Calculated mean nearest-neighbour distance, minimum direct gap and ionisation energy for films that contain tin

Using VASP 6.6.1 with PBEsol, we calculated the mean nearest-neighbour distance, minimum direct gap and ionisation energy for 13 films that contain tin. The table shows what came out.

| crystal | crystal structure | film | mean nearest-neighbour distance (Å) | minimum direct gap (eV) | ionisation energy (eV) |
|---|---|---|---|---|---|
| Hf3Sn3Te2S10(110) | – | 8 Å, Te at the surface | 2.4761 | 0.3 | 5.61 |
| Zr3Sn3Se2S10(110) | – | 8 Å, Se at the surface | 2.4562 | 0.7 | 6.06 |
| MgSnAs2(110) | I-42d | 6.5 Å | 2.5826 | 0.5 | 5.13 |
| SnO2(100) | – | 11 Å, O at the surface | 2.0424 | 1.2 | 7.28 |
| GeSnO4(001) | P2_1/c | 10.2 Å | 1.8797 | 1.0 | 7.29 |
| SnSiO4(010) | Pc | 5.3 Å | 1.6907 | 2.8 | 8.28 |
| Sn2Pb3Te3Se2(010) | Imm2 | 12.5 Å | 2.9405 | 0.6 | 4.19 |
| Cd2SnPb2S5(11-20) | R3m | 4.0 Å | 2.5617 | 1.9 | 5.12 |
| Sn2TeSe(11-20) | R-3m | 8.7 Å | 2.8229 | 0.6 | 4.54 |
| Cd2SnO4(010) | Pbam | 5.0 Å | 2.0928 | 0.9 | 5.73 |
| TiSnO4(100) | I-4m2 | 5.8 Å | 1.9172 | 2.3 | 6.44 |
| SnS(110) | Pnma | 7.5 Å | 2.6016 | 1.1 | 5.16 |
| ZnSn2O5(001) | Cmcm | 10.3 Å | 1.9897 | 0.9 | 6.63 |

The largest mean nearest-neighbour distance belongs to Sn2Pb3Te3Se2(010) (2.9405 Å). The smallest mean nearest-neighbour distance belongs to SnSiO4(010) (1.6907 Å). The mean nearest-neighbour distance and the ionisation energy mostly move in opposite directions here. Not every pair fits. SnO2(100) has a mean nearest-neighbour distance of 2.0424 Å and TiSnO4(100) one of 1.9172 Å, so the mean nearest-neighbour distance of SnO2(100) is larger, but the ionisation energy of SnO2(100) is higher: 7.28 eV, compared with 6.44 eV for TiSnO4(100).